Computed density and volume per atom for crystals of two elements

Calculated values, CHGNet 0.3.0 in the chgnet package: density and volume per atom for 13 crystals of two elements, one row per crystal. The mean atomic mass is fixed by the formula, so it is not part of the calculated results.

```json
[
  {"crystal": "BeF2", "structure": "P6_222", "mean atomic mass (u)": 16, "density (g/cm³)": 2.088, "volume per atom (Å³)": 12.5},
  {"crystal": "NbAl5", "structure": "P6_322", "mean atomic mass (u)": 38, "density (g/cm³)": 3.916, "volume per atom (Å³)": 16.1},
  {"crystal": "LiAg", "structure": "CsCl type", "mean atomic mass (u)": 57, "density (g/cm³)": 5.832, "volume per atom (Å³)": 16.3},
  {"crystal": "Zr4Al3", "structure": "P6/mmm", "mean atomic mass (u)": 64, "density (g/cm³)": 5.331, "volume per atom (Å³)": 19.8},
  {"crystal": "CdS", "structure": "zinc blende", "mean atomic mass (u)": 72, "density (g/cm³)": 4.579, "volume per atom (Å³)": 26.2},
  {"crystal": "HgF2", "structure": "fluorite", "mean atomic mass (u)": 80, "density (g/cm³)": 8.865, "volume per atom (Å³)": 14.9},
  {"crystal": "Ti3Pt", "structure": "Pm-3n", "mean atomic mass (u)": 85, "density (g/cm³)": 8.775, "volume per atom (Å³)": 16.0},
  {"crystal": "Ti3Hg", "structure": "Pm-3n", "mean atomic mass (u)": 86, "density (g/cm³)": 8.022, "volume per atom (Å³)": 17.8},
  {"crystal": "NbCd", "structure": "Pmma", "mean atomic mass (u)": 103, "density (g/cm³)": 8.830, "volume per atom (Å³)": 19.3},
  {"crystal": "Ag3Sn", "structure": "Pmmn", "mean atomic mass (u)": 111, "density (g/cm³)": 9.416, "volume per atom (Å³)": 19.5},
  {"crystal": "CoPt", "structure": "R-3m", "mean atomic mass (u)": 127, "density (g/cm³)": 15.496, "volume per atom (Å³)": 13.6},
  {"crystal": "GdSn3", "structure": "Cu3Au type", "mean atomic mass (u)": 128, "density (g/cm³)": 8.117, "volume per atom (Å³)": 26.3},
  {"crystal": "IrRu", "structure": "P4/mmm", "mean atomic mass (u)": 147, "density (g/cm³)": 17.131, "volume per atom (Å³)": 14.2}
]
```

The density of IrRu, 17.131 g/cm³, is the highest density here, while that of BeF2, 2.088 g/cm³, is the lowest density. Crystals with a higher mean atomic mass mostly have a higher density as well, though not in every case. I note GdSn3 as an exception. Against HgF2, it has the higher mean atomic mass (128 u against 80 u), while its density is lower (8.117 g/cm³ against 8.865 g/cm³). Why is GdSn3 less dense than HgF2 despite the heavier atoms? Its volume per atom is larger: 26.3 Å³ compared with 14.9 Å³. That accounts for it.